The table below lists the density, longitudinal speed of sound and Debye temperature of 15 crystals that contain tantalum, which I calculated with PET-MAD-S 1.6 in UPET 0.3.1.

\begin{tabular}{lrrr}
\hline
crystal & density (g/cm³) & longitudinal speed of sound (km/s) & elastic Debye temperature (K) \\
\hline
Ti2TaNbSi8 (Cm) & 5.73 & 6.87 & 556 \\
TaMoN2 (Pmm2) & 12.13 & 5.96 & 513 \\
ZrTa6C7 (C2/m) & 13.17 & 5.83 & 491 \\
Ti4TaW3C4 (Cm) & 10.58 & 5.81 & 436 \\
Ta3NbC2 (C2/m) & 13.15 & 5.37 & 389 \\
TaWGe4 (P4/mmm) & 11.70 & 5.34 & 445 \\
Ta2WMoCN (Pm) & 14.31 & 5.27 & 365 \\
TaVIn2O8 (Amm2) & 5.76 & 4.87 & 366 \\
HfTaSi (Pnma) & 12.31 & 4.81 & 364 \\
Hf3TaSiC (Aem2) & 13.09 & 4.78 & 370 \\
TaVGe (P3m1) & 10.44 & 4.70 & 285 \\
Ta2Br (C2/m) & 13.05 & 4.08 & 272 \\
Ta2SiGe2PbC2 (P2) & 8.37 & 3.95 & 221 \\
Ta2Cl (C2/m) & 12.78 & 3.92 & 259 \\
Ta2I (C2/m) & 12.62 & 3.87 & 256 \\
\hline
\end{tabular}

I see no clear relation between longitudinal speed of sound and density in this table.